Gold-doped crystals compared by density of states near the Fermi level and maximum atomic spin moment

I run PBEsol calculations in VASP for 8 gold-doped crystals, and the table shows the resulting density of states near the Fermi level and maximum atomic spin moment.

```json
[
  {"crystal": "Co3Rh", "crystal structure": "Cu3Au type", "defect": "Au-doped, cell of 32 atoms", "DOS within 0.4 eV of the Fermi level (states/eV per atom)": 1.355, "max. spin moment of an atom (μB)": 1.7},
  {"crystal": "FePd3", "crystal structure": "Cu3Au type", "defect": "Au-doped, cell of 32 atoms", "DOS within 0.4 eV of the Fermi level (states/eV per atom)": 1.076, "max. spin moment of an atom (μB)": 3.2},
  {"crystal": "FeCo", "crystal structure": "CsCl type", "defect": "Au-doped, cell of 32 atoms", "DOS within 0.4 eV of the Fermi level (states/eV per atom)": 0.805, "max. spin moment of an atom (μB)": 2.8},
  {"crystal": "FeNi", "crystal structure": "P4/mmm", "defect": "Au-doped, cell of 32 atoms", "DOS within 0.4 eV of the Fermi level (states/eV per atom)": 0.796, "max. spin moment of an atom (μB)": 2.6},
  {"crystal": "CoCuO4", "crystal structure": "Cmmm", "defect": "Au-doped, cell of 24 atoms", "DOS within 0.4 eV of the Fermi level (states/eV per atom)": 0.678, "max. spin moment of an atom (μB)": 1.0},
  {"crystal": "HfCoNiSi2", "crystal structure": "C2/m", "defect": "Au-doped, cell of 30 atoms", "DOS within 0.4 eV of the Fermi level (states/eV per atom)": 0.602, "max. spin moment of an atom (μB)": 0.3},
  {"crystal": "Al2CoAg", "crystal structure": "P4/mmm", "defect": "Au-doped, −3% biaxial strain in the (001) plane, cell of 32 atoms", "DOS within 0.4 eV of the Fermi level (states/eV per atom)": 0.407, "max. spin moment of an atom (μB)": 0.4},
  {"crystal": "Al3CoPtRu", "crystal structure": "P4mm", "defect": "Au-doped, cell of 24 atoms", "DOS within 0.4 eV of the Fermi level (states/eV per atom)": 0.374, "max. spin moment of an atom (μB)": 0.6}
]
```

Of all the crystals here, Au-doped FePd3 comes out with the largest maximum atomic spin moment (3.2 μB), while Au-doped HfCoNiSi2 has the smallest (0.3 μB). The maximum atomic spin moment and the density of states near the Fermi level mostly go together. A larger maximum atomic spin moment usually comes with a higher density of states near the Fermi level. Au-doped FeCo and Au-doped Co3Rh go against this: Au-doped FeCo has the larger maximum atomic spin moment (2.8 μB against 1.7 μB), yet its density of states near the Fermi level is lower, 0.805 states/eV per atom against 1.355 states/eV per atom. Averaged over the crystals that contain iron, 3 in all, the maximum atomic spin moment is 2.9 μB. For the rest it is 0.8 μB.